**Crystals of four elements, with transverse speed of sound, minimum direct gap and mean nearest-neighbour distance**

We calculated the transverse speed of sound, minimum direct gap and mean nearest-neighbour distance of 16 crystals of four elements with r2SCAN, using the unnamed code. The table collects the results.

| crystal | structure | transverse speed of sound (km/s) | minimum direct gap (eV) | mean nearest-neighbour distance (Å) |
|---|---|---|---|---|
| Mg4TiSiO8 | F-43m | 5.3 | 5.16 | 1.83 |
| Mg2SiGeO6 | R3 | 5.2 | 5.78 | 1.85 |
| Na2TaNbO6 | P4/mmm | 4.6 | 2.50 | 2.14 |
| KLaSn2O6 | P4/mmm | 3.9 | 2.86 | 2.18 |
| Li4Zn4AsP3 | P-43m | 3.7 | 1.34 | 2.48 |
| Al4SbAsP2 | Pm | 3.7 | 0.96 | 2.42 |
| TiMnIrGe | F-43m | 3.2 | 0.84 | 2.58 |
| Lu2MgHfO6 | R3 | 3.0 | 5.17 | 2.08 |
| GaInSbP | R3m | 2.6 | 0.36 | 2.53 |
| La4CdS6O | P6_3mc | 2.4 | 2.83 | 2.59 |
| Zn4TeSe2S | I-42m | 2.4 | 1.88 | 2.41 |
| In2Cu2SeS3 | C2 | 2.3 | 0.29 | 2.37 |
| Li2HgSiSe4 | I-42m | 1.8 | 1.75 | 2.39 |
| MgZnCdTe3 | P3m1 | 1.8 | 1.55 | 2.73 |
| GaInCdTe4 | I-4 | 1.7 | 1.46 | 2.70 |
| In2Ag2SeS3 | C2 | 1.7 | 0.72 | 2.51 |

Al4SbAsP2 (mean nearest-neighbour distance 2.42 Å) and Li2HgSiSe4 (mean nearest-neighbour distance 2.39 Å) are nearly level in mean nearest-neighbour distance. In transverse speed of sound they differ clearly, 3.7 km/s against 1.8 km/s. Crystals with a larger mean nearest-neighbour distance mostly have a lower transverse speed of sound. Compare TiMnIrGe and Li2HgSiSe4. The mean nearest-neighbour distance of TiMnIrGe is larger, 2.58 Å against 2.39 Å, but its transverse speed of sound is higher: 3.2 km/s against 1.8 km/s. Averaged over the 6 crystals that contain oxygen, the transverse speed of sound is 4.1 km/s. Over the remaining ones it is 2.5 km/s.